Here 8 films with (100) faces appear with their work function and density of states near the Fermi level, each computed with optB88-vdW using SIESTA. We take the crystal structures from an earlier relaxation with r2SCAN.

| crystal | crystal structure | film | work function (eV) | DOS within 0.2 eV of the Fermi level (states/eV per atom) |
|---|---|---|---|---|
| CoIrSiGe(100) | P2_1 | 4.6 Å | 4.7 | 0.59 |
| Lu2InPd2(100) | P4/mbm | 11.4 Å | 3.2 | 0.57 |
| InNiPdSb(100) | Pmn2_1 | 3.6 Å | 4.3 | 0.65 |
| AlWMo(100) | I4mm | 6.5 Å | 3.8 | 0.74 |
| SrPd2Ge2(100) | I4/mmm | 6.6 Å | 3.4 | 0.46 |
| YPd2Ge2(100) | I4/mmm | 8.4 Å | 4.2 | 0.60 |
| PtSi(100) | Pnma | 13.9 Å | 5.1 | 0.28 |
| RuC2(100) | Pmmn | 3.8 Å | 4.7 | 0.88 |

Lu2InPd2(100) shows the smallest work function, 3.2 eV, and PtSi(100) the largest, 5.1 eV. The table reveals no clear link between the work function and the density of states near the Fermi level. The mean work function is 3.8 eV for the 4 crystals that contain palladium and 4.6 eV for all others.